The table holds 14 crystals that contain beryllium. It lists their Poisson's ratio, shear modulus and Debye temperature. VASP was used to compute these with PBEsol.

```
crystal     structure  Poisson's ratio  shear modulus (GPa)  elastic Debye temperature (K)
Be5Pd           F-43m           0.1504                  140                          857.9
ZrBeSi       P6_3/mmc           0.1731                  123                          670.4
BeAl2Rh3        P-3m1           0.2669                  120                          542.3
Be2SiSnP4         I-4           0.2246                   59                          527.4
BeSe        rock salt           0.1941                   72                          510.6
ZnBeS2         Pmc2_1           0.2746                   46                          474.4
ZnBeTeS           R3m           0.2856                   32                          314.4
LiBeSb         P4/nmm           0.2708                   23                          293.6
BeTeO4            I-4           0.1893                   17                          287.0
MnBeSe2         P-4m2           0.3410                   23                          279.0
BeSnSb2         I-42d           0.2521                   31                          256.9
BeCd3Se2S2       Cmm2           0.3414                   22                          245.8
BeAgSb         P6_3mc           0.3258                   23                          228.5
MgZn2BeTe4       P3m1           0.3094                   21                          223.3
```

BeCd3Se2S2 has the highest Poisson's ratio in the table, at 0.3414. Be5Pd has the lowest, at 0.1504. The Debye temperature mostly falls as the Poisson's ratio grows. A few crystals may break this pattern.

Compare BeAl2Rh3 with BeTeO4. The Poisson's ratio is higher for BeAl2Rh3, at 0.2669 against 0.1893. The Debye temperature of BeAl2Rh3, 542.3 K, is nevertheless higher than that of BeTeO4, 287.0 K. Another exception follows from ZnBeTeS and BeSnSb2. For ZnBeTeS, the Poisson's ratio is 0.2856. For BeSnSb2, it is 0.2521. So ZnBeTeS has the higher Poisson's ratio. The Debye temperature of ZnBeTeS, however, is higher: 314.4 K against 256.9 K. The 3 crystals that contain sulfur have a mean Poisson's ratio of 0.3005. The remaining crystals average 0.2452.